**Results for crystals that contain oxygen: band gap, density and mean nearest-neighbour distance**

Below are band gap, density and mean nearest-neighbour distance for 10 crystals that contain oxygen, as obtained from calculations with PBE in VASP. The mean atomic mass follows directly from the composition and is not a calculation result.

```json
[
  {"crystal": "LaLu2BiO6 (Pm)", "band gap (eV)": 3.106, "density (g/cm³)": 8.9, "mean atomic mass (u)": 79.38, "mean nearest-neighbour distance (Å)": 2.274},
  {"crystal": "Ca2Zn2CdO5 (R3m)", "band gap (eV)": 0.991, "density (g/cm³)": 4.3, "mean atomic mass (u)": 40.33, "mean nearest-neighbour distance (Å)": 2.093},
  {"crystal": "Ta3S2O2 (Pm)", "band gap (eV)": 0.000, "density (g/cm³)": 9.0, "mean atomic mass (u)": 91.28, "mean nearest-neighbour distance (Å)": 2.253},
  {"crystal": "La2CrO6 (I-42m)", "band gap (eV)": 2.313, "density (g/cm³)": 4.9, "mean atomic mass (u)": 47.31, "mean nearest-neighbour distance (Å)": 2.000},
  {"crystal": "CeHf3O8 (Pm-3m)", "band gap (eV)": 2.050, "density (g/cm³)": 9.7, "mean atomic mass (u)": 66.97, "mean nearest-neighbour distance (Å)": 2.225},
  {"crystal": "CrMoTeO9 (Amm2)", "band gap (eV)": 0.163, "density (g/cm³)": 4.2, "mean atomic mass (u)": 34.96, "mean nearest-neighbour distance (Å)": 1.777},
  {"crystal": "MgHfCu2O4 (P-6m2)", "band gap (eV)": 0.000, "density (g/cm³)": 6.6, "mean atomic mass (u)": 49.24, "mean nearest-neighbour distance (Å)": 2.064},
  {"crystal": "RbLiSO (P3m1)", "band gap (eV)": 0.884, "density (g/cm³)": 2.5, "mean atomic mass (u)": 35.12, "mean nearest-neighbour distance (Å)": 2.131},
  {"crystal": "ReMoO6 (P4/mmm)", "band gap (eV)": 0.000, "density (g/cm³)": 5.7, "mean atomic mass (u)": 47.27, "mean nearest-neighbour distance (Å)": 1.892},
  {"crystal": "Ca2TaBiO6 (P4/mmm)", "band gap (eV)": 0.000, "density (g/cm³)": 6.2, "mean atomic mass (u)": 56.61, "mean nearest-neighbour distance (Å)": 2.231}
]
```

Crystals with a higher density tend to have a higher mean atomic mass as well. CeHf3O8 and LaLu2BiO6 do not follow this tendency. CeHf3O8 has the higher density (9.7 g/cm³ against 8.9 g/cm³), but its mean atomic mass is lower (66.97 u against 79.38 u). Comparing LaLu2BiO6 and CeHf3O8: LaLu2BiO6 has the heavier atoms but also the larger volume per atom (14.785 Å³ against 11.519 Å³). Since density is mean atomic mass divided by volume per atom, the volume difference decides, and LaLu2BiO6 is less dense. CeHf3O8 has the highest density, at 9.7 g/cm³. RbLiSO has the lowest, at 2.5 g/cm³. Known tendency of PBE: band gaps below the measured ones.